**Calculated mean nearest-neighbour distance and surface energy of films with (10-10) faces**

The table below lists the mean nearest-neighbour distance and surface energy of 10 films with (10-10) faces. All values were calculated with PBE in VASP.

| crystal | crystal structure | film | mean nearest-neighbour distance (Å) | surface energy (J/m²) |
|---|---|---|---|---|
| CrGeTe2(10-10) | P-3m1 | 14.4 Å | 2.8299 | 0.23 |
| MnTe(10-10) | NiAs type | 7.3 Å | 2.7585 | 0.39 |
| TiCuSb(10-10) | P6_3/mmc | 7.8 Å | 2.6657 | 0.72 |
| CoAg(10-10) | R-3m | 5.5 Å | 2.4907 | 1.06 |
| NiS(10-10) | NiAs type | 14.9 Å | 2.3477 | 0.45 |
| Ni2Ge3(10-10) | P-3m1 | 3.5 Å | 2.3391 | 1.13 |
| FeSe(10-10) | wurtzite | 6.8 Å | 2.3218 | -0.44 |
| Ti2AlC(10-10) | P6_3/mmc | 8.0 Å | 2.2456 | 2.52 |
| YSc2N3(10-10) | P-3m1 | 5.7 Å | 2.0345 | 2.85 |
| ZrTiN2(10-10) | R-3m | 5.4 Å | 1.9979 | 2.49 |

The highest surface energy belongs to YSc2N3(10-10) (2.85 J/m²), and the lowest to FeSe(10-10) (-0.44 J/m²). As a general tendency, the mean nearest-neighbour distance is smaller where the surface energy is higher. TiCuSb(10-10) and FeSe(10-10) go against this. With 0.72 J/m², TiCuSb(10-10) has the higher surface energy (for FeSe(10-10) it is -0.44 J/m²), but the mean nearest-neighbour distance of TiCuSb(10-10), 2.6657 Å, is larger than that of FeSe(10-10), 2.3218 Å. The 3 crystals that contain titanium have a mean surface energy of 1.91 J/m². For the others, the mean is 0.81 J/m².